### Computed formation energy, density and volume per atom for a set of crystals that contain silver

Using GPAW at the r2SCAN level, we have calculated the formation energy, density and volume per atom of 6 crystals that contain silver. The results are collected in the table below.

```
crystal     structure  formation energy (eV/atom)  density (g/cm³)  volume per atom (Å³)
Ag2AuSn          P3m1                        0.11            11.25                  19.6
Ni2AgSn       Heusler                        0.02             9.95                  14.4
CdAg2GeTe4      I-42m                       -0.21             5.90                  32.1
BaAgP        P6_3/mmc                       -0.87             5.79                  26.4
Y3AgAs2Te2      P-4m2                       -1.12             5.10                  31.8
Cs2AgSbBr6      Fm-3m                       -1.37             4.55                  35.5
```

Across the table, the density spans from 4.55 g/cm³ in Cs2AgSbBr6 up to 11.25 g/cm³ in Ag2AuSn. Without exception, the crystals fall in the same order whether sorted by density or by formation energy.